For this exercise we took 8 crystals that contain lutetium and calculated their band gaps with WC, using GPAW. The results are in the table. The structures used here came from an earlier relaxation with PBE. The mean atomic mass depended only on the formula, so it was not part of the calculated results.

```json
[
  {"crystal": "LuGaO3 (C2/m)", "mean atomic mass (u)": 59, "band gap (eV)": 2.9},
  {"crystal": "LuSbO4 (P2_12_12)", "mean atomic mass (u)": 60, "band gap (eV)": 1.4},
  {"crystal": "LuScO3 (C2/m)", "mean atomic mass (u)": 54, "band gap (eV)": 3.8},
  {"crystal": "LuScTa2O8 (I-4)", "mean atomic mass (u)": 59, "band gap (eV)": 3.8},
  {"crystal": "LaLuH6 (R-3m)", "mean atomic mass (u)": 40, "band gap (eV)": 0.0},
  {"crystal": "LuIn3O6 (Cm)", "mean atomic mass (u)": 62, "band gap (eV)": 1.3},
  {"crystal": "Lu2Zn17 (R-3m)", "mean atomic mass (u)": 77, "band gap (eV)": 0.0},
  {"crystal": "LuTaO4 (P2_1)", "mean atomic mass (u)": 70, "band gap (eV)": 3.2}
]
```

We compared LuSbO4 and LuScTa2O8, which had nearly the same mean atomic mass: 60 u and 59 u. Their band gap came out clearly different, at 1.4 eV and 3.8 eV. We also compared the mean atomic mass with the band gap, but in this table the two showed no clear relation.